**Minimum optical phonon frequency and mean nearest-neighbour distance in a set of crystals that contain tantalum**

The table below lists the minimum optical phonon frequency and mean nearest-neighbour distance of 16 crystals that contain tantalum, calculated with PET-MAD-S 1.6 in UPET 0.3.1.

| crystal | min. optical phonon at Γ (cm⁻¹) | mean nearest-neighbour distance (Å) |
|---|---|---|
| TaSi2 (I4/mmm) | 258 | 2.65 |
| TaNbVN3 (P-6) | 201 | 2.06 |
| Ta2Nb3N5 (Cm) | 159 | 2.22 |
| ScTaC2 (R-3m) | 151 | 2.25 |
| TaWSi2Ge2 (Amm2) | 139 | 2.67 |
| TiTaSi3Ge (C2) | 136 | 2.56 |
| Ta3W5 (Im-3m) | 123 | 2.78 |
| HfTaSi2 (P2_1/m) | 114 | 2.52 |
| Hf3Ta2NbC6 (C2/m) | 96 | 2.25 |
| TaNbC2 (Cm) | 64 | 2.22 |
| TaNbC2 (C2/m) | 62 | 2.23 |
| TaMo6 (Fmmm) | 59 | 2.73 |
| Ta5Nb (Pmmm) | −65 | 2.76 |
| Li2TaAgO4 (P-6m2) | −95 | 2.00 |
| SrLi2Ta2S7 (I4/mmm) | −113 | 2.48 |
| TaNbP2O10 (Pm) | −480 | 1.65 |

The highest minimum optical phonon frequency in the table belongs to TaSi2 (258 cm⁻¹), whereas the lowest minimum optical phonon frequency is found for TaNbP2O10 (−480 cm⁻¹). Within this set, the mean nearest-neighbour distance shows no evident dependence on the minimum optical phonon frequency. By convention, imaginary phonon frequencies appear in the table with a negative sign. A structure exhibiting one or more of them is not stable in its present form.